## Results for germanium-doped crystals: change in volume per atom, substitution energy and distance to the site's neighbours

The table lists the change in volume per atom, substitution energy and distance to the site's neighbours of 18 germanium-doped crystals, calculated with SevenNet-0 in SevenNet 0.13.0.

```
crystal   crystal structure                                                               defect  change in volume (%)  substitution energy (eV)  mean distance to neighbours (Å)
YbBiSb                 Amm2                                           Ge-doped, cell of 36 atoms                 −0.72                       0.5                            3.472
PdSi                  P2_13                                           Ge-doped, cell of 32 atoms                  0.64                       0.0                            2.861
Ga2Te5                 I4/m                                           Ge-doped, cell of 28 atoms                 −0.13                       0.6                            2.688
CdTe               wurtzite                                           Ge-doped, cell of 36 atoms                 −0.51                       1.9                            2.649
CoSi                  P2_13                                           Ge-doped, cell of 32 atoms                  0.76                       0.9                            2.573
AlGa2As3              I-4m2  Ge-doped, −1.2% biaxial strain in the (001) plane, cell of 30 atoms                  0.13                       0.8                            2.496
Ga2InP3                P3m1                                           Ge-doped, cell of 24 atoms                  0.45                       0.8                            2.438
AlNi4As3              P-6m2                                           Ge-doped, cell of 32 atoms                  0.25                       0.3                            2.403
Bi2SeO2              I4/mmm                                           Ge-doped, cell of 25 atoms                 −0.88                       0.2                            2.110
In2O3                  R-3c                                           Ge-doped, cell of 30 atoms                 −1.76                       0.7                            2.007
Si4SnC5                P3m1                                           Ge-doped, cell of 40 atoms                  0.74                       1.2                            1.995
SnO2               P4_2/mnm                                           Ge-doped, cell of 24 atoms                 −2.89                       0.4                            1.961
Zr3Si3N8                 R3                                           Ge-doped, cell of 28 atoms                 −0.22                       1.8                            1.960
GaAlN2                 C222  Ge-doped, −0.5% biaxial strain in the (110) plane, cell of 32 atoms                  0.95                       2.7                            1.916
LaYAl2O6               Imm2                                           Ge-doped, cell of 40 atoms                  0.93                       4.9                            1.912
Si3N4                  P31c                                           Ge-doped, cell of 28 atoms                  1.49                       2.5                            1.837
CsPH2O4              P2_1/m                                           Ge-doped, cell of 32 atoms                  4.55                       3.8                            1.770
BPO4                    I-4                                           Ge-doped, cell of 30 atoms                  3.59                       4.1                            1.754
```

Ge-doped YbBiSb has the largest distance to the site's neighbours in the table, 3.472 Å, and Ge-doped BPO4 the smallest, 1.754 Å. Crystals with a higher substitution energy mostly have a smaller distance to the site's neighbours. Compare Ge-doped CdTe and Ge-doped SnO2. The substitution energy is 1.9 eV for Ge-doped CdTe and 0.4 eV for Ge-doped SnO2, and the distance to the site's neighbours is 2.649 Å for Ge-doped CdTe and 1.961 Å for Ge-doped SnO2. The crystal with the higher substitution energy thus has the larger distance to the site's neighbours, against the tendency. Each defect is neutral, and its energy is taken with respect to the pure elements as the source or sink of atoms.